Calculated gap between filled and empty levels, defect formation energy and outward shift of the neighbours for point defects in crystals that contain magnesium

We calculated gap between filled and empty levels, defect formation energy and outward shift of the neighbours for 11 point defects in crystals that contain magnesium. The runs used PBE in the unnamed code. Results are in the table.

```
crystal     crystal structure                                                       defect  gap between filled and empty levels (eV)  defect formation energy (eV)  mean outward shift of neighbours (Å)
Mg2TiO4                spinel                                 Ti vacancy, cell of 27 atoms                                     0.000                          15.6                                 0.314
Mg2SiO4                spinel                          Mg-on-Si antisite, cell of 56 atoms                                     0.000                           6.2                                 0.272
MgZnSiGeO6                 R3                          Ge-on-Mg antisite, cell of 40 atoms                                     1.851                           5.2                                 0.109
Mg4Zn3O7                 C2/m                    O vacancy (site 4 of 4), cell of 55 atoms                                     1.820                           4.9                                -0.056
MgGeO3                   C2/m                          Ge-on-Mg antisite, cell of 30 atoms                                     1.221                           4.8                                 0.131
MgZnO2                   Cmmm                    O vacancy (site 1 of 2), cell of 31 atoms                                     1.936                           4.7                                -0.099
MgZn7O8                    Pm                    O vacancy (site 3 of 8), cell of 31 atoms                                     1.230                           3.8                                -0.157
MgZnCdTe3                P3m1  Cd-on-Te antisite (next to 3 Mg and 1 Zn), cell of 24 atoms                                     0.022                           3.7                                 0.102
MgZn5S6                    Cm                    S vacancy (site 1 of 6), cell of 35 atoms                                     1.980                           3.7                                -0.218
MgZn3O4                  P3m1                          Zn-on-Mg antisite, cell of 32 atoms                                     1.082                           2.4                                 0.017
Mg2Zn5O7                  R3m            Zn-on-Mg antisite (site 1 of 2), cell of 42 atoms                                     0.951                           2.3                                 0.018
```

The trend is negative. Crystals whose gap between filled and empty levels is larger usually show a smaller outward shift of the neighbours. An exception: the Ge-on-Mg antisite in MgZnSiGeO6 has a larger gap between filled and empty levels than the Zn-on-Mg antisite in MgZn3O4 (1.851 eV, 1.082 eV), but a larger outward shift of the neighbours (0.109 Å, 0.017 Å). The defect energies assume neutral defects. Atoms added or removed come from or go to the pure elements.